## Point defects in crystals that contain tellurium: defect formation energy, outward shift of the neighbours and maximum shift of a host atom

For 8 point defects in crystals that contain tellurium, the table gives the defect formation energy, outward shift of the neighbours and maximum shift of a host atom as calculated with PBE in SIESTA.

| crystal | crystal structure | defect | defect formation energy (eV) | mean outward shift of neighbours (Å) | max. shift of a host atom (Å) |
|---|---|---|---|---|---|
| HgZnTe2 | R3m | Te-on-Zn antisite, cell of 28 atoms | 2.2 | 0.295 | 0.43 |
| Y2MgTe4 | P-6m2 | Y-on-Mg antisite, cell of 28 atoms | -0.6 | 0.097 | 0.21 |
| Cd4Te2SeS | P3m1 | Cd vacancy (next to 4 Te), cell of 31 atoms | 2.0 | -0.334 | 0.35 |
| Y2Te2S | – | S-on-Te antisite, sheet, cell of 35 atoms | -1.3 | -0.053 | 0.06 |
| AgInTe2 | R3m | In vacancy, cell of 27 atoms | 1.6 | -0.278 | 0.61 |
| Sb4AsTe4Br | – | Te vacancy (site 1 of 4), sheet, cell of 19 atoms | 1.2 | -0.190 | 0.65 |
| GeSb2Te3Se | – | Te vacancy (next to 3 Ge and 3 Sb), sheet, cell of 27 atoms | 1.5 | -0.041 | 0.28 |
| Zn4Te2SeS | P3m1 | Te vacancy (site 1 of 2), cell of 31 atoms | 2.9 | -0.147 | 1.12 |

With 2.9 eV, the Te vacancy in Zn4Te2SeS tops the table in defect formation energy, and the S-on-Te antisite in Y2Te2S comes last with -1.3 eV. The data show a broad trend in which the maximum shift of a host atom is larger where the defect formation energy is higher. The tendency does not hold for the Cd vacancy in Cd4Te2SeS and the Te vacancy in Sb4AsTe4Br. With a defect formation energy of 2.0 eV, the Cd vacancy in Cd4Te2SeS exceeds the Te vacancy in Sb4AsTe4Br (1.2 eV) in this respect, but its maximum shift of a host atom of 0.35 Å is smaller than that of the Te vacancy in Sb4AsTe4Br, which is 0.65 Å.

All defects are neutral, and their energies refer to atoms exchanged with the pure elements.